## Table of volume per atom, net spin moment per atom and formation energy for crystals that contain gadolinium

Calculations with PBE+U in VASP gave the volume per atom, net spin moment per atom and formation energy shown below for 9 crystals that contain gadolinium.

| crystal | structure | volume per atom (Å³) | net moment per atom (μB) | formation energy (eV/atom) |
|---|---|---|---|---|
| Ca3GdCoO6 | R-3c | 12.62 | 0.636 | -2.942 |
| Rb2NaGdCl6 | Fm-3m | 31.96 | 0.700 | -2.483 |
| Gd2NiP2 | P6_3/mmc | 19.83 | 2.843 | -1.331 |
| GdNi8Si3 | C2/c | 12.35 | 0.593 | -0.560 |
| Gd2Co5Si8 | P-3m1 | 14.22 | 0.826 | -0.621 |
| GdAl2Ni9 | R-3m | 12.83 | 0.454 | -0.294 |
| Gd2Zn3Fe14C2 | C2/m | 12.87 | 0.607 | -0.040 |
| GdCr6Sn6 | Cmmm | 18.99 | 0.117 | 0.056 |
| Ca3GdAl8 | R3m | 21.21 | 0.000 | -0.372 |

Of all entries, GdCr6Sn6 has the highest formation energy (0.056 eV/atom). The lowest belongs to Ca3GdCoO6 (-2.942 eV/atom). As a rule, the net spin moment per atom is smaller for the crystals whose formation energy is higher. The tendency does not hold for Gd2NiP2 and Ca3GdCoO6. Although Gd2NiP2 has the higher formation energy, -1.331 eV/atom against -2.942 eV/atom, its net spin moment per atom of 2.843 μB is larger than the 0.636 μB of Ca3GdCoO6. Likewise, Gd2Zn3Fe14C2 and Ca3GdAl8 do not follow the tendency: although the formation energy of Gd2Zn3Fe14C2 (-0.040 eV/atom) is higher than that of Ca3GdAl8 (-0.372 eV/atom), the net spin moment per atom of Gd2Zn3Fe14C2 (0.607 μB) is larger than that of Ca3GdAl8 (0.000 μB).